This report covers 6 crystals of two elements. Their density and volume per atom were obtained from PBE calculations carried out in VASP and are given in the following table. It should be stated that the mean atomic mass follows from the formula alone and is not a calculated quantity.

| crystal | structure | density (g/cm³) | mean atomic mass (u) | volume per atom (Å³) |
|---|---|---|---|---|
| MnCl3 | Fm-3m | 3.378 | 40.32 | 19.8 |
| NaH3 | R-3m | 0.973 | 6.50 | 11.1 |
| Sc7As | P-3m1 | 3.282 | 48.70 | 24.6 |
| BiS7 | P4/m | 3.896 | 54.17 | 23.1 |
| PbF | R-3m | 9.108 | 113.10 | 20.6 |
| Na2F | P4/mmm | 1.784 | 21.66 | 20.2 |

Crystals with a higher mean atomic mass tend to have a higher density as well, although the relation is not strict. The comparison of Sc7As with MnCl3 runs against this tendency. Although the mean atomic mass of Sc7As is higher, at 48.70 u compared with 40.32 u, its density of 3.282 g/cm³ is lower than the 3.378 g/cm³ of MnCl3. The density is obtained as the mean atomic mass divided by the volume per atom. With the mass in u and the volume in Å³, the quotient is multiplied by 1.6605 to give g/cm³.